The table below gives the volumes per atom of 10 crystals of space group R-3m, calculated with r2SCAN in the unnamed code. Unlike the other columns, the mean atomic mass is taken from the formula rather than from the calculations.

| crystal | mean atomic mass (u) | volume per atom (Å³) |
|---|---|---|
| Be | 9.01 | 7.9 |
| Mg2SO | 24.17 | 13.3 |
| MnS | 43.50 | 17.3 |
| Cr | 52.00 | 11.3 |
| LuGaN2 | 68.18 | 11.4 |
| LuGaP2 | 76.66 | 19.1 |
| Sr2TeSe | 95.45 | 34.2 |
| LuGaAs2 | 98.63 | 21.2 |
| GePbSe2 | 109.44 | 25.7 |
| Lu2AsP | 113.96 | 21.9 |

At 34.2 Å³, the volume per atom of Sr2TeSe is the largest in the table. That of Be, at 7.9 Å³, is the smallest. The volume per atom and the mean atomic mass tend to rise together: crystals with a larger volume per atom mostly show a higher mean atomic mass.

For Mg2SO and Cr the tendency is reversed. The volume per atom is 13.3 Å³ for Mg2SO and 11.3 Å³ for Cr, while the mean atomic mass is 24.17 u and 52.00 u, so that the mean atomic mass of Mg2SO is lower despite its larger volume per atom. The series LuGaN2 11.4 Å³, LuGaP2 19.1 Å³, LuGaAs2 21.2 Å³ varies a single element down its group, and the volume per atom grows with each step.